# Mean nearest-neighbour distance and surface energy of films with (001) faces

The following table contains calculated values of mean nearest-neighbour distance and surface energy for 10 films with (001) faces. The calculations were carried out in LAMMPS with MEAM.

\begin{tabular}{lrrrr}
\hline
crystal & crystal structure & film & mean nearest-neighbour distance (Å) & surface energy (J/m²) \\
\hline
Rh(001) & fcc & 3.8 Å & 2.69 & 2.906 \\
CoCu3(001) & Cmcm & 7.0 Å & 2.49 & 1.492 \\
AlN(001) & rock salt & 18.2 Å & 2.04 & 1.576 \\
Fe3Ni2(001) & Immm & 13.3 Å & 2.46 & 2.186 \\
W(001) & bcc & 7.9 Å & 2.72 & 3.871 \\
Pt(001) & fcc & 15.9 Å & 2.75 & 2.273 \\
Ag(001) & fcc & 18.2 Å & 2.86 & 0.969 \\
CoCu2(001) & I4/mmm & 16.8 Å & 2.52 & 1.394 \\
Fe(001) & Fd-3m & 6.1 Å & 2.39 & 2.353 \\
AlPt(001) & P2\_13 & 7.4 Å & 2.46 & 1.262 \\
\hline
\end{tabular}

The smallest mean nearest-neighbour distance in this set, 2.04 Å, belongs to AlN(001), and the largest mean nearest-neighbour distance, 2.86 Å, belongs to Ag(001). If the surface energy and the mean nearest-neighbour distance of the crystals are compared, no clear pattern is found.